### Films that contain nickel: work function and maximum atomic spin moment

Calculations with PBEsol, performed in VASP 6.6.1, provide the work function and maximum atomic spin moment of 9 films that contain nickel, which are shown in the table.

```
crystal	crystal structure	film	work function (eV)	max. spin moment of an atom (μB)
Ni2Pt(001)	–	10 Å, Pt at the surface	5.6	0.651
CoNiPtRu(110)	P4mm	3.7 Å	5.2	1.561
Ni3Au2(10-11)	R-3m	9.4 Å	5.1	0.740
Fe3Ni5Ru2(110)	–	9 Å, Ru at the surface	5.0	2.605
CoNiCu2(100)	I-4m2	7.1 Å	4.8	1.795
NiAg(110)	CsCl type	8.5 Å	4.8	0.455
MnNi3(311)	Cu3Au type	5.3 Å	4.5	3.752
MnFeNiPt(11-20)	R3m	5.3 Å	4.5	3.882
MnNi2Sn(110)	Heusler	4.2 Å	4.4	3.715
```

The maximum atomic spin moment and the work function tend to move in opposite directions: most crystals with a larger maximum atomic spin moment have a smaller work function. A case that does not fit is that of CoNiPtRu(110) and NiAg(110). The maximum atomic spin moment is 1.561 μB for CoNiPtRu(110) and 0.455 μB for NiAg(110), and the work function is 5.2 eV and 4.8 eV, so the crystal with the larger maximum atomic spin moment here has the larger work function. The values of maximum atomic spin moment span the interval between NiAg(110), at 0.455 μB, and MnFeNiPt(11-20), at 3.882 μB.